The formation energy and Debye temperature given below were computed for 15 crystals of space group C2/m at the PBEsol level, with the unnamed code used for all runs.

```
crystal       formation energy (eV/atom)  elastic Debye temperature (K)
Sc5AlN6                          -1.8942                         907.30
Sc5GaN6                          -1.7202                         813.18
Sc5InN6                          -1.6733                         777.22
Sc2Si2O7                         -3.2473                         683.26
Mg2V2O7                          -2.5916                         527.97
Sr4MnPdO6                        -2.3011                         443.09
TaIr5                            -0.3522                         419.75
AlGa2Au3O6                       -1.4550                         371.01
Mg2Zn2SiGeS8                     -0.7162                         344.61
YIn2Cu3O6                        -1.5513                         331.53
LaGa2Ag3O6                       -1.5155                         325.44
Ba2Sn3O8                         -2.1524                         323.21
Sr2Nb2O7                         -2.9415                         310.07
Ca2MgHg3O6                       -1.7247                         234.25
Ba2Nb2O7                         -2.8918                         233.83
```

The values of formation energy show no clear dependence on Debye temperature here. Ca2MgHg3O6 and Ba2Nb2O7 have almost the same Debye temperature (234.25 K and 233.83 K), but clearly differ in formation energy (-1.7247 eV/atom and -2.8918 eV/atom).